The table below lists the distance to the site's neighbours, maximum atomic spin moment and substitution energy of 8 germanium-doped crystals that contain nitrogen, calculated with PBEsol in VASP.

| crystal | crystal structure | defect | mean distance to neighbours (Å) | max. spin moment of an atom (μB) | substitution energy (eV) |
|---|---|---|---|---|---|
| ZnN2O6 | Pa-3 | Ge-doped, cell of 36 atoms | 1.69 | 0.087 | −0.4 |
| Zr3Si3N8 | R3 | Ge-doped, cell of 28 atoms | 2.38 | 0.114 | 6.4 |
| Al3B5N8 | Cm | Ge-doped, cell of 32 atoms | 1.88 | 0.168 | 4.0 |
| AlN | wurtzite | Ge-doped, cell of 48 atoms | 2.01 | 0.189 | 4.8 |
| AlBN2 | P3m1 | Ge-doped, cell of 36 atoms | 1.88 | 0.208 | 4.8 |
| YScAl4N6 | Cm | Ge-doped, cell of 36 atoms | 2.39 | 0.272 | 6.5 |
| Si3N4 | P31c | Ge-doped, cell of 28 atoms | 2.25 | 0.320 | 6.8 |
| GaNO4 | I-4 | Ge-doped, cell of 24 atoms | 1.80 | 0.383 | 1.4 |

Where a crystal has a larger distance to the site's neighbours than another, its substitution energy is in most cases higher as well. A counterexample is given by Ge-doped Zr3Si3N8 and Ge-doped Si3N4. Although Ge-doped Zr3Si3N8 has the larger distance to the site's neighbours (2.38 Å against 2.25 Å), a lower substitution energy is obtained for it (6.4 eV against 6.8 eV). The smallest distance to the site's neighbours is obtained for Ge-doped ZnN2O6 (1.69 Å) and the largest distance to the site's neighbours for Ge-doped YScAl4N6 (2.39 Å).

Neutral defects are assumed throughout, and atoms added or removed are exchanged with the pure elements.